Computed formation energy, density and mean nearest-neighbour distance for a set of crystals that contain yttrium

Below are 8 crystals that contain yttrium. For each one, UPET calculations at the PET-MAD-S 1.6+D3(BJ) level give the formation energy, density and mean nearest-neighbour distance shown.

| crystal | structure | formation energy (eV/atom) | density (g/cm³) | mean nearest-neighbour distance (Å) |
|---|---|---|---|---|
| KYI2F2 | R3m | -2.737 | 4.332 | 2.6254 |
| Y3Sc2InN6 | Pm | -1.778 | 5.865 | 2.2986 |
| KYF4 | R-3m | -4.060 | 3.605 | 2.2917 |
| YAlN2 | P4/mmm | -1.307 | 5.013 | 2.2800 |
| YScInN3 | I4mm | -1.427 | 6.277 | 2.2486 |
| YAlGaN3 | P3m1 | -1.122 | 5.958 | 2.1551 |
| Y2AlGa3In2N8 | Pm | -0.829 | 5.691 | 1.9983 |
| YGa4InN6 | Cm | -0.791 | 6.133 | 1.9817 |

Sort the table by formation energy, and the mean nearest-neighbour distance mostly decreases along it. The tendency breaks for KYI2F2 and KYF4. With -2.737 eV/atom against -4.060 eV/atom, the formation energy of KYI2F2 is higher, yet its mean nearest-neighbour distance (2.6254 Å) is larger than that of KYF4 (2.2917 Å). The mean nearest-neighbour distance ranges from 1.9817 Å for YGa4InN6 up to 2.6254 Å for KYI2F2.